### Crystals of space group P-4m2: band gaps

Calculated with SCAN in VASP: band gaps for 10 crystals of space group P-4m2. The input structures are PBEsol relaxed structures. Mean atomic mass is taken from the formula alone.

| crystal | mean atomic mass (u) | band gap (eV) |
|---|---|---|
| Mn3In2Re3C2 | 97.7 | 0.000 |
| Al2Ni2CuPt | 71.7 | 0.000 |
| Mn2NiCuBi2 | 108.3 | 0.000 |
| Si3Ge4Pb | 72.7 | 0.000 |
| MgHgO2 | 64.2 | 0.215 |
| Si3Ge4Sn | 61.7 | 0.437 |
| V2Co2SiGe | 53.4 | 0.858 |
| LaNbO4 | 49.3 | 1.770 |
| YNbO4 | 41.0 | 2.084 |
| ScNbO4 | 33.6 | 2.249 |

Replacing one element by the next of its group, going down, lowers band gap each time: ScNbO4 2.249 eV, YNbO4 2.084 eV, LaNbO4 1.770 eV. Band gap tends to be smaller where mean atomic mass is higher. The 3 crystals that contain niobium have a mean band gap of 2.034 eV, the rest 0.216 eV.